# Results for crystals that contain gallium: formation energies

The table lists the formation energies of 8 crystals that contain gallium, as calculated with RPA@r2SCAN in VASP 6.6.1. The geometries used here come from a relaxation carried out beforehand with r2SCAN. The mean atomic masses are obtained from the formulas, not from the calculations.

```
crystal	formation energy (eV/atom)	mean atomic mass (u)
GaAlSb2 (R3m)	-0.2726	85.1
GaBSbAs (Pmm2)	0.0656	69.3
VGaO2 (R-3m)	-1.8396	38.2
GaAs (wurtzite)	-0.4292	72.3
NbGaO2 (R-3m)	-1.7610	48.7
GaIn3Cd2O8 (R-3m)	-1.7478	54.8
TaGaO2 (R-3m)	-1.7433	70.7
GaSb (wurtzite)	-0.2207	95.7
```

- Crystals with a higher mean atomic mass tend to have a higher formation energy as well.
- An exception is found in GaAlSb2 and GaBSbAs: although the mean atomic mass of GaAlSb2 is higher (85.1 u against 69.3 u), its formation energy is lower than that of GaBSbAs (−0.2726 eV/atom against 0.0656 eV/atom).
- The highest formation energy in the table belongs to GaBSbAs, at 0.0656 eV/atom, and the lowest to VGaO2, at −1.8396 eV/atom.
- For the 4 crystals that contain oxygen, the formation energy averages −1.7729 eV/atom. The other crystals average −0.2142 eV/atom.